### Results for crystals that contain niobium: densities of states near the Fermi level

For 13 crystals that contain niobium, the table gives the densities of states near the Fermi level as we calculate them with r2SCAN, using VASP. We relax the crystal structures with PBEsol before these calculations. The column of mean atomic masses needs no calculation, since the formula fixes it.

\begin{tabular}{lrrr}
\hline
crystal & structure & DOS within 0.2 eV of the Fermi level (states/eV per atom) & mean atomic mass (u) \\
\hline
LuNbS4 & I-4m2 & 0.12 & 66.0 \\
NbSnPb2O6 & P4mm & 0.16 & 72.2 \\
TaNb2P3 & P-6m2 & 0.17 & 76.6 \\
Sr2HfNbO6 & P4/m & 0.27 & 54.3 \\
ZrNb2C3 & P-3m1 & 0.28 & 52.2 \\
Nb3CO2 & P-3m1 & 0.35 & 53.8 \\
NbCrN & P4/nmm & 0.36 & 53.0 \\
NbVS4 & P2/m & 0.39 & 45.3 \\
ZrNb2N3 & P-3m1 & 0.40 & 53.2 \\
NbSi2C3 & P3m1 & 0.45 & 30.9 \\
Li2NbBiSe6 & R-3 & 0.62 & 79.0 \\
Ta3Nb3Sn2 & Pmm2 & 1.06 & 132.4 \\
ZrHfNb4 & F-43m & 1.69 & 106.9 \\
\hline
\end{tabular}

The density of states near the Fermi level is highest for ZrHfNb4, at 1.69 states/eV per atom, and lowest for LuNbS4, at 0.12 states/eV per atom. We find no clear link between mean atomic mass and density of states near the Fermi level here. The mean density of states near the Fermi level comes to 0.79 states/eV per atom for the 3 crystals that contain zirconium and to 0.40 states/eV per atom for the others.